Table of volume per atom and density for crystals that contain tungsten

Using VASP 6.6.1 and r2SCAN+D3(BJ), we obtained the volume per atom and density of 8 crystals that contain tungsten, listed in the table that follows. The mean atomic mass in the table is not a calculated quantity. It follows directly from the chemical formula.

| crystal | structure | volume per atom (Å³) | mean atomic mass (u) | density (g/cm³) |
|---|---|---|---|---|
| ReWSe2S2 | P3m1 | 19.1 | 98.7 | 8.60 |
| VW3Se8 | Imm2 | 20.3 | 102.9 | 8.40 |
| W4Se3S5 | Cm | 18.9 | 94.4 | 8.27 |
| W2SeS3 | Pm | 18.6 | 90.5 | 8.06 |
| W4SeS7 | Cm | 18.3 | 86.6 | 7.86 |
| WS2 | P6_3/mmc | 18.0 | 82.7 | 7.64 |
| Re2WS6 | P-6m2 | 18.8 | 83.2 | 7.36 |
| TaW2MoS8 | Pmm2 | 18.3 | 75.1 | 6.83 |

The mean atomic mass and the volume per atom largely go together in this set: a higher mean atomic mass usually comes with a larger volume per atom. One departure concerns W2SeS3 and Re2WS6. With 90.5 u, W2SeS3 has a higher mean atomic mass than Re2WS6 with 83.2 u, but its volume per atom is smaller: 18.6 Å³ compared with 18.8 Å³.